## Computed minimum optical phonon frequency, elastic constant C13 and elastic constant C33 for a set of crystals that contain magnesium

This table gathers calculated values of the minimum optical phonon frequency, elastic constant C13 and elastic constant C33 for 15 crystals that contain magnesium. All of them come from SevenNet-l3i5 calculations run in SevenNet.

| crystal | min. optical phonon at Γ (cm⁻¹) | C13 (GPa) | C33 (GPa) |
|---|---|---|---|
| RbKMg2F6 (P4/mmm) | 101.41 | 39.0 | 116 |
| Li4Mg2SnPb (R-3m) | 41.32 | 20.5 | 63 |
| MgSiP2 (I-42d) | 120.72 | 58.3 | 81 |
| MgTiN2 (P6_3/mmc) | -46.47 | 21.1 | 445 |
| MgCd3Se3S (R3m) | 30.30 | 31.8 | 75 |
| MgZn3Cd2O6 (R3) | 64.69 | 84.6 | 162 |
| MgZnCd2S4 (P3m1) | 35.51 | 39.5 | 98 |
| MgHgS2 (P-4m2) | 55.22 | 39.9 | 54 |
| LaMg7 (P4/mmm) | 78.90 | 32.9 | 35 |
| YMg4NbO8 (I-4) | 88.69 | 68.6 | 102 |
| MgCdPb2Sb4 (I-4) | 30.13 | 26.5 | 39 |
| CaMg2Bi2 (P-3m1) | 45.21 | 25.6 | 56 |
| MgZnSe2 (R3m) | 47.95 | 31.6 | 82 |
| MgHg2Te3 (I-4m2) | 20.71 | 29.4 | 42 |
| MgIrP2 (R3m) | 92.76 | 78.6 | 103 |

Among all entries, MgSiP2 shows the highest minimum optical phonon frequency and MgTiN2 the lowest minimum optical phonon frequency, with values of 120.72 cm⁻¹ and -46.47 cm⁻¹ respectively. For most pairs of crystals in the table, the one whose elastic constant C13 is higher also has the higher minimum optical phonon frequency. The tendency does not hold for MgZn3Cd2O6 and RbKMg2F6. Here the crystal with the higher elastic constant C13 is MgZn3Cd2O6 (84.6 GPa against 39.0 GPa), but the minimum optical phonon frequency of MgZn3Cd2O6 (64.69 cm⁻¹) is lower than that of RbKMg2F6 (101.41 cm⁻¹). The workflow reports imaginary phonon frequencies as negative numbers, so any negative entry in the table indicates that the structure is unstable in this form.